Calculations with PBE in CP2K give the band gap, effective electron mass and effective hole mass shown here. The set holds 8 crystals that contain selenium. The geometry was not relaxed here. That step used PBEsol beforehand. Unlike the other values, the mean atomic mass is not computed. It is read off the formula. Calculations of this kind do not show whether all of these crystals can be made. Some exist only on paper.

| crystal | structure | band gap (eV) | electron mass (mₑ) | mean atomic mass (u) | hole mass (mₑ) |
|---|---|---|---|---|---|
| TaCu2AgSe4 | P-42m | 1.50 | 0.97 | 91.5 | 0.627 |
| Sr4Se3S | Pm-3m | 2.14 | 0.36 | 77.4 | 0.418 |
| BaHg2Si2Se7 | Pc | 1.07 | 0.29 | 95.6 | 0.767 |
| Al3InCd2Se8 | C2 | 1.75 | 0.17 | 75.2 | 0.387 |
| Mg3Zn3Se2S4 | R3 | 2.13 | 0.17 | 46.3 | 0.400 |
| Zn4CdSeS4 | R3m | 1.45 | 0.15 | 58.1 | 0.343 |
| MgZn5Se6 | R3 | 1.48 | 0.11 | 68.8 | 0.303 |
| Cd3Te2Se | Cm | 0.63 | 0.06 | 111.9 | 0.148 |

At the top of the range is BaHg2Si2Se7, with the largest effective hole mass: 0.767 mₑ. At the bottom is Cd3Te2Se, with 0.148 mₑ. Crystals with a larger effective hole mass mostly have a larger effective electron mass as well. The trend is not strict. Take BaHg2Si2Se7 and TaCu2AgSe4. BaHg2Si2Se7 has the larger effective hole mass, 0.767 mₑ against 0.627 mₑ. But its effective electron mass is smaller, 0.29 mₑ against 0.97 mₑ. A mean effective hole mass of 0.293 mₑ holds for the 3 crystals that contain cadmium. The remaining crystals average 0.503 mₑ.